Calculated Fermi velocity, density of states near the Fermi level and lattice parameter a of crystals of the WC type

This brief covers 12 crystals of the WC type. Their Fermi velocity, density of states near the Fermi level and lattice parameter a, as listed in the table, were calculated with PBE in SIESTA.

<table>
<tr><th>crystal</th><th>mean Fermi velocity (×10⁵ m/s)</th><th>DOS within 0.2 eV of the Fermi level (states/eV per atom)</th><th>a (Å)</th></tr>
<tr><td>AlP</td><td>11.29</td><td>0.3</td><td>3.58</td></tr>
<tr><td>InAg</td><td>11.34</td><td>0.3</td><td>3.23</td></tr>
<tr><td>SiC</td><td>10.90</td><td>0.3</td><td>2.89</td></tr>
<tr><td>LiPd</td><td>7.65</td><td>0.3</td><td>2.80</td></tr>
<tr><td>AgIr</td><td>3.07</td><td>1.2</td><td>2.76</td></tr>
<tr><td>AgRu</td><td>3.54</td><td>1.2</td><td>2.75</td></tr>
<tr><td>IrRu</td><td>5.08</td><td>1.0</td><td>2.74</td></tr>
<tr><td>NiPt</td><td>2.36</td><td>1.8</td><td>2.72</td></tr>
<tr><td>NiPd</td><td>1.93</td><td>2.0</td><td>2.70</td></tr>
<tr><td>NiMo</td><td>4.23</td><td>1.0</td><td>2.69</td></tr>
<tr><td>CrN</td><td>3.35</td><td>0.7</td><td>2.68</td></tr>
<tr><td>LiIr</td><td>4.16</td><td>0.7</td><td>2.67</td></tr>
</table>

Crystals with a larger lattice parameter a tend to have a higher Fermi velocity as well. The tendency does not hold for AgIr and NiMo. Although AgIr has a larger lattice parameter a (2.76 Å, against 2.69 Å for NiMo), its Fermi velocity of 3.07 ×10⁵ m/s is lower than the 4.23 ×10⁵ m/s of NiMo. Of all entries, the lattice parameter a is largest for AlP, at 3.58 Å, and smallest for LiIr, at 2.67 Å.